**Calculated mean nearest-neighbour distance, density and formation energy for crystals that contain selenium**

MACE-MPA-0 calculations in MACE gave the mean nearest-neighbour distance, density and formation energy listed here for 10 crystals that contain selenium. The mean atomic mass was derived from the formula alone.

```
crystal            mean atomic mass (u)  mean nearest-neighbour distance (Å)  density (g/cm³)  formation energy (eV/atom)
Cd4Te3Se (P4/mmm)                   114                                2.930              6.8                       -0.34
InAgTeSe (Pc)                       107                                2.703              5.5                       -0.37
Zn2PbSe3 (Immm)                      96                                2.684              6.9                       -0.40
Cd3Pb3SeS5 (P3m1)                   100                                2.689              5.3                       -0.50
SnPb5Se2S4 (Cmmm)                   120                                2.993              7.1                       -0.53
Pb5SeS4 (R-3m)                      124                                3.023              7.4                       -0.55
Pb5Se2S3 (R-3m)                     129                                3.044              7.5                       -0.55
Mg4Se3S5 (P1)                        41                                2.352              3.1                       -0.78
MgCdSe2 (P3m1)                       74                                2.631              4.3                       -0.95
YInSeO (Pmm2)                        75                                2.505              4.2                       -1.65
```

A tendency showed between density and mean nearest-neighbour distance: the two mostly rose together. The comparison of Zn2PbSe3 with InAgTeSe ran the other way. With 6.9 g/cm³ against 5.5 g/cm³, Zn2PbSe3 had the higher density, yet its mean nearest-neighbour distance of 2.684 Å was smaller than the 2.703 Å of InAgTeSe. Crystals that contain lead, 5 in all, averaged 6.8 g/cm³ in density, against 4.8 g/cm³ for the remaining ones.